### Calculated Fermi velocity and density of states near the Fermi level of crystals that contain silicon

The table below lists the Fermi velocity and density of states near the Fermi level of 11 crystals that contain silicon, calculated with rSCAN in VASP. The calculations start from structures that had been relaxed beforehand with PBE. The mean atomic mass is included for comparison. It follows from the formula and was not calculated.

| crystal | structure | mean Fermi velocity (×10⁵ m/s) | mean atomic mass (u) | DOS within 0.2 eV of the Fermi level (states/eV per atom) |
|---|---|---|---|---|
| Si3C | R3m | 6.476 | 24.07 | 0.2 |
| Si2GeC | R3m | 6.307 | 35.20 | 0.2 |
| Pt2Si | I4/mmm | 11.082 | 139.41 | 0.2 |
| SiC | WC type | 11.173 | 20.05 | 0.3 |
| BaSi2 | CdI2 type | 5.738 | 64.50 | 0.3 |
| TiNbSiC | R3m | 4.295 | 45.22 | 0.6 |
| BaSi2 | P6/mmm | 5.666 | 64.50 | 0.6 |
| TaNbSiC | R3m | 5.175 | 78.49 | 0.6 |
| HfNbSiC | R3m | 3.530 | 77.87 | 0.7 |
| ZrNbSiC | R3m | 3.500 | 56.06 | 0.7 |
| TaWSiC | R3m | 4.311 | 101.22 | 0.7 |

The density of states near the Fermi level and the Fermi velocity tend to move in opposite directions: a higher density of states near the Fermi level usually comes with a lower Fermi velocity. Not every pair follows the pattern. For SiC and Si2GeC, the densities of states near the Fermi level are 0.3 states/eV per atom and 0.2 states/eV per atom, so SiC has the higher density of states near the Fermi level, yet the Fermi velocities are 11.173 ×10⁵ m/s and 6.307 ×10⁵ m/s, and the Fermi velocity of SiC is the higher one.

Among these crystals, SiC has the highest Fermi velocity, at 11.173 ×10⁵ m/s, and ZrNbSiC the lowest, at 3.500 ×10⁵ m/s. The series TiNbSiC 4.295 ×10⁵ m/s, ZrNbSiC 3.500 ×10⁵ m/s, HfNbSiC 3.530 ×10⁵ m/s replaces one element by the next heavier one in its group, yet the Fermi velocity does not change in one direction throughout. Among the 4 crystals that contain niobium, the Fermi velocity averages 4.125 ×10⁵ m/s, while the others average 7.250 ×10⁵ m/s.